## Calculated density and volume per atom of crystals of space group Cmcm

For this exercise, the density and volume per atom of 9 crystals of space group Cmcm were calculated with PBE+D3(BJ), using VASP 6.6.1, and collected in the table below. Only the mean atomic mass was independent of the calculations, being fixed by the formula of each crystal.

```
crystal	mean atomic mass (u)	density (g/cm³)	volume per atom (Å³)
Hg	201	12.84	25.94
PbS	120	7.78	25.53
SnSe	99	6.33	25.91
SnS	75	5.36	23.35
TiB	29	4.74	10.27
BaSi	83	4.50	30.51
GeS	52	4.21	20.65
BN	12	2.29	9.00
K	39	0.94	68.99
```

Reading down the column, we found the highest density for Hg (12.84 g/cm³) and the lowest density for K (0.94 g/cm³). When the crystals were compared by mean atomic mass and by density, a higher mean atomic mass was mostly matched by a higher density. One exception was GeS. Its mean atomic mass of 52 u was higher than the 29 u of TiB, but its density of 4.21 g/cm³ was lower than the 4.74 g/cm³ of TiB. For GeS the mean atomic mass was higher than for TiB, but the density was lower. The volume per atom explained this: 20.65 Å³ for GeS, 10.27 Å³ for TiB. With density equal to mean atomic mass over volume per atom, the larger volume gave GeS the lower value. The series GeS 4.21 g/cm³, SnS 5.36 g/cm³, PbS 7.78 g/cm³ replaced a single element by the next one down its group, and each replacement raised the density.